Each of the 11 crystals of space group P6_222 in this table has its density and minimum direct gap given, calculated with r2SCAN in VASP.

```
crystal  density (g/cm³)  minimum direct gap (eV)
GeSe2               3.68                    0.426
MoSi2               6.32                    0.688
CrSi2               5.17                    0.787
WSi2                9.98                    0.846
GeS2                2.60                    1.302
SiS2                1.94                    2.373
SnO2                3.68                    2.669
CdF2                2.58                    4.428
SiO2                2.43                    6.484
CO2                 3.02                    7.044
BeF2                2.14                    9.013
```

Crystals with a higher density mostly have a smaller minimum direct gap. CO2 and SiS2 go against this. CO2 has the higher density, 3.02 g/cm³ to 1.94 g/cm³, while its minimum direct gap of 7.044 eV is larger than the 2.373 eV of SiS2. Of the crystals here, 3 contain oxygen. The minimum direct gap averages 5.399 eV among them and 2.483 eV among the rest.